The following table holds calculated values. It gives the volume per atom, Debye temperature and formation energy for 11 crystals of space group Pm that contain germanium. The calculations used PET-OMat-S in UPET. Unlike the other columns, the mean atomic mass does not come from the calculations. It is read off the formula.

```
crystal       volume per atom (Å³)  elastic Debye temperature (K)  mean atomic mass (u)  formation energy (eV/atom)
Si5GeP2N6                    13.50                            656                    26                      −0.599
Co3Ni5Si3Ge                  11.06                            465                    52                      −0.436
Co2Ni2Si3Ge                  12.31                            464                    49                      −0.435
Ni2Ru2Si3Ge                  13.33                            464                    60                      −0.449
Pd2Ru2Si3Ge                  14.66                            442                    71                      −0.511
Pt2Ru2Si3Ge                  14.77                            384                    94                      −0.580
Co2PdRuGe4                   14.61                            363                    77                      −0.241
Ni3Pt5Si6Ge2                 14.59                            323                    92                      −0.525
PdPtSiGe                     15.99                            291                   101                      −0.534
Co2AuPdGe4                   15.46                            283                    89                      −0.144
Zn3Pd3GeSn                   16.11                            192                    88                      −0.319
```

Where the volume per atom is larger, the Debye temperature is usually lower. Compare Si5GeP2N6 with Co2Ni2Si3Ge. The volume per atom is larger for Si5GeP2N6 (13.50 Å³ against 12.31 Å³). The Debye temperature is higher for Si5GeP2N6 (656 K against 464 K). This runs against the tendency.